Here are calculated values for 7 crystals that contain gallium, covering band gaps, obtained with LDA+U using GPAW. Before these calculations, all structures had been relaxed with PBEsol. The mean atomic mass does not depend on the calculations at all, as it is fixed by the formula.

| crystal | structure | mean atomic mass (u) | band gap (eV) |
|---|---|---|---|
| AlGaOs4O8 | F-43m | 70.40 | 0.000 |
| GaInCu2O4 | P2/m | 46.95 | 0.799 |
| Li3Al2GaO6 | C2/m | 20.04 | 5.193 |
| GaCuW2O8 | P2 | 52.41 | 0.951 |
| MnGa2O4 | spinel | 36.91 | 1.768 |
| GaCuO2 | R3m | 41.32 | 0.000 |
| GaCuSi2O6 | C2/c | 28.54 | 2.471 |

As a rough rule in this table, the band gap is smaller for crystals whose mean atomic mass is higher, although not every pair follows it. The trend breaks for GaCuW2O8 relative to GaCuO2, where a higher mean atomic mass (52.41 u rather than 41.32 u) comes with a band gap that is larger, namely 0.951 eV rather than 0.000 eV.

As with any calculation of this kind, it remains open whether all of these crystals can be made, and some of them exist only on paper.